Calculations with HSE06+D3(BJ) in VASP gave the electron affinity, band gap and ionisation energy of 15 films that contain antimony, which are listed here. The crystal structures had been relaxed beforehand with PBEsol.

| crystal | crystal structure | film | electron affinity (eV) | band gap (eV) | ionisation energy (eV) |
|---|---|---|---|---|---|
| Zn2Si2BiSb2As(11-20) | – | 8 Å, Bi at the surface | 4.148 | 0.581 | 4.7 |
| KCdSb(100) | P4/nmm | 11.9 Å | 2.870 | 0.787 | 3.7 |
| In3Sb2P(010) | Imm2 | 6.7 Å | 4.276 | 0.889 | 5.2 |
| BiSbTe2S(010) | Cm | 8.4 Å | 3.997 | 0.987 | 5.0 |
| Al2Ga3Sb5(100) | Imm2 | 8.7 Å | 3.848 | 1.209 | 5.1 |
| GaInSb2(11-20) | R3m | 8.9 Å | 3.664 | 1.244 | 4.9 |
| Ga3InSbAs3(010) | Cm | 10.4 Å | 3.959 | 1.257 | 5.2 |
| InSb(10-10) | wurtzite | 8.0 Å | 3.666 | 1.269 | 4.9 |
| AlSb(110) | zinc blende | 8.7 Å | 3.977 | 1.324 | 5.3 |
| AlGa2InSb4(11-20) | P3m1 | 11.0 Å | 3.707 | 1.407 | 5.1 |
| GaInSbP(11-20) | R3m | 8.5 Å | 3.661 | 1.579 | 5.2 |
| In3SbP2(100) | I-4m2 | 4.3 Å | 3.315 | 1.789 | 5.1 |
| AlGaSbP(11-20) | P3m1 | 8.2 Å | 3.594 | 1.845 | 5.4 |
| Al5Sb2P3(100) | I-4m2 | 4.1 Å | 3.487 | 1.925 | 5.4 |
| Al2In3SbAs4(010) | Cm | 4.3 Å | 3.376 | 2.254 | 5.6 |

Of the crystals listed, Al2In3SbAs4(010) has the largest band gap (2.254 eV) and Zn2Si2BiSb2As(11-20) the smallest band gap (0.581 eV). As a rule, though with exceptions, the crystals with a larger band gap also have a higher ionisation energy.

InSb(10-10) and In3Sb2P(010) run against this tendency: InSb(10-10) has the larger band gap (1.269 eV against 0.889 eV), yet its ionisation energy is lower (4.9 eV against 5.2 eV). AlGa2InSb4(11-20) and Ga3InSbAs3(010) form a further exception: AlGa2InSb4(11-20) has the larger band gap (1.407 eV against 1.257 eV), yet its ionisation energy is lower than that of Ga3InSbAs3(010) (5.1 eV against 5.2 eV). For the 6 crystals that contain aluminium, the mean band gap is 1.661 eV. For the remaining crystals it is 1.154 eV.